Here we have 8 point defects in crystals that contain sulfur, and the table gives their gap between filled and empty levels, maximum shift of a host atom and outward shift of the neighbours as we calculate them with r2SCAN in VASP.

| crystal | crystal structure | defect | gap between filled and empty levels (eV) | max. shift of a host atom (Å) | mean outward shift of neighbours (Å) |
|---|---|---|---|---|---|
| MgSc2S4 | spinel | Sc-on-Mg antisite, cell of 28 atoms | 0.000 | 0.05 | 0.0 |
| Na4Ag4Te2SeS | I4mm | Na vacancy (next to 4 Ag, 1 Se and 4 Te), cell of 23 atoms | 0.000 | 0.10 | 0.0 |
| MgCd2S3 | P3m1 | Cd vacancy (site 1 of 2), cell of 23 atoms | 0.017 | 0.22 | 0.1 |
| SnPb4S5 | Immm | S vacancy (site 3 of 3), cell of 29 atoms | 0.197 | 0.12 | -0.1 |
| CdHgSeS | R3m | S-on-Se antisite, cell of 28 atoms | 0.218 | 0.09 | -0.1 |
| RuS2 | Pa-3 | S vacancy, cell of 23 atoms | 0.488 | 0.30 | 0.0 |
| Al4TeSeS2 | – | Se vacancy, sheet, cell of 31 atoms | 1.487 | 0.29 | -0.2 |
| Mg4TeSe2S | Cm | S vacancy, cell of 31 atoms | 2.130 | 0.32 | -0.2 |

The S vacancy in Mg4TeSe2S has the largest maximum shift of a host atom in the table, 0.32 Å, and the Sc-on-Mg antisite in MgSc2S4 has the smallest, 0.05 Å. Gap between filled and empty levels and maximum shift of a host atom tend to move together here: a larger gap between filled and empty levels usually comes with a larger maximum shift of a host atom. One exception shows up with the S-on-Se antisite in CdHgSeS and the Cd vacancy in MgCd2S3: the S-on-Se antisite in CdHgSeS has the larger gap between filled and empty levels (0.218 eV against 0.017 eV), and still its maximum shift of a host atom is smaller, 0.09 Å against 0.22 Å.